### Distance to the site's neighbours and change in volume per atom of point defects in crystals that contain selenium

The table below lists the distance to the site's neighbours and change in volume per atom of 8 point defects in crystals that contain selenium, all calculated with PET-OMat-S+D3(BJ) in UPET.

```
crystal     crystal structure                                                               defect  mean distance to neighbours (Å)  change in volume (%)
SnSeS                      Pm                                                                25% I                           3.0760                 5.500
ZrSn3Se4S4               P3m1                                           Bi-doped, cell of 36 atoms                           2.9945                 2.020
MgCd2Se2S                Imm2  Br-doped, −1.2% biaxial strain in the (001) plane, cell of 30 atoms                           2.8260                 1.819
Sn2SeS3                    Cm                                                             16.7% As                           2.7271                −4.594
Se                     P3_221                                                              3.7% Sb                           2.7004                −0.548
ZrHf2Se4S2                 Cm                                           As-doped, cell of 27 atoms                           2.6514                −0.017
InSe                    P-6m2                                           Zn-doped, cell of 32 atoms                           2.5294                −1.310
HfSeS                      Cm                                                              16.7% N                           2.0522                −1.726
```

Where the distance to the site's neighbours is larger, the change in volume per atom is usually larger too. The rule does not hold for every pair. Sn2SeS3 with 16.7% As has a larger distance to the site's neighbours than As-doped ZrHf2Se4S2 (2.7271 Å against 2.6514 Å), yet a smaller change in volume per atom (−4.594 % against −0.017 %).